The values below are calculated, not measured. They give the lattice parameter c, mean nearest-neighbour distance and minimum direct gap of 7 crystals of space group P-6, from PBEsol runs in ABINIT.

| crystal | c (Å) | mean nearest-neighbour distance (Å) | minimum direct gap (eV) |
|---|---|---|---|
| Hf3Si3N8 | 3.1395 | 1.83 | 2.27 |
| Zr3Si3N8 | 3.1426 | 1.83 | 2.06 |
| Si3Sn3N8 | 3.1434 | 1.82 | 1.43 |
| YInH6O6 | 3.2895 | 1.17 | 2.99 |
| YScH6O6 | 3.3079 | 1.16 | 4.10 |
| LuYH6O6 | 3.4442 | 1.17 | 3.78 |
| LaYH6O6 | 3.6309 | 1.19 | 3.75 |

Crystals with a larger lattice parameter c mostly have a larger minimum direct gap as well. There are exceptions. Hf3Si3N8 and Si3Sn3N8 are a counterexample. With 3.1434 Å against 3.1395 Å, Si3Sn3N8 has the larger lattice parameter c. But its minimum direct gap is smaller: 1.43 eV, against 2.27 eV for Hf3Si3N8.